**Longitudinal speed of sound, Young's modulus and Poisson's ratio for crystals of space group P-43m that contain arsenic**

For each of 8 crystals of space group P-43m that contain arsenic, the table gives longitudinal speed of sound, Young's modulus and Poisson's ratio. These are r2SCAN results obtained with GPAW.

| crystal | longitudinal speed of sound (km/s) | Young's modulus (GPa) | Poisson's ratio |
|---|---|---|---|
| Al4AsP3 | 7.522 | 125 | 0.260 |
| Al4As3P | 6.474 | 117 | 0.256 |
| Al4SbAs3 | 5.692 | 103 | 0.255 |
| Si3As4 | 5.511 | 113 | 0.216 |
| Ga4SbAs3 | 4.851 | 107 | 0.239 |
| Ga3InAs4 | 4.837 | 103 | 0.256 |
| GaIn3As4 | 4.367 | 83 | 0.275 |
| In4SbAs3 | 3.985 | 67 | 0.291 |

The longitudinal speed of sound of Al4AsP3, 7.522 km/s, is the highest in the table. That of In4SbAs3, 3.985 km/s, is the lowest. As a tendency, Young's modulus is higher in crystals whose longitudinal speed of sound is higher. Against the tendency: longitudinal speed of sound 5.692 km/s for Al4SbAs3 and 4.851 km/s for Ga4SbAs3, Young's modulus 103 GPa and 107 GPa. The Young's modulus of Al4SbAs3 is thus lower despite its higher longitudinal speed of sound.